Calculated density and mean nearest-neighbour distance for crystals that contain iron

Below are density and mean nearest-neighbour distance of 10 crystals that contain iron. All values come from PET-OMat-S calculations run in UPET.

```
crystal     structure  density (g/cm³)  mean nearest-neighbour distance (Å)
FeNi6Pt          R-3m           10.804                               2.4923
FeCo2Ni         P-6m2            8.950                               2.4653
Fe3Co2Ni3       P-4m2            8.570                               2.4756
FeCo             R-3m            8.421                               2.5066
FeRuBi2O6        Pmm2            7.592                               2.0012
FeCo3Si2           Cm            7.390                               2.3429
FeNiO2         P4/mmm            6.059                               2.1488
TaV4FeO12        Cmmm            5.456                               1.9377
ScCrFeCoO6         R3            4.975                               1.9723
NaFeF3           Cmcm            3.638                               2.1480
```

The density and the mean nearest-neighbour distance tend to rise together, with some exceptions. FeCo2Ni and FeCo run against this: FeCo2Ni has the higher density (8.950 g/cm³ against 8.421 g/cm³), yet its mean nearest-neighbour distance is smaller, 2.4653 Å against 2.5066 Å. Likewise, FeRuBi2O6 has a higher density than FeNiO2 (7.592 g/cm³ against 6.059 g/cm³) while its mean nearest-neighbour distance (2.0012 Å) is smaller than that of FeNiO2 (2.1488 Å). FeCo has the largest mean nearest-neighbour distance (2.5066 Å), TaV4FeO12 the smallest (1.9377 Å).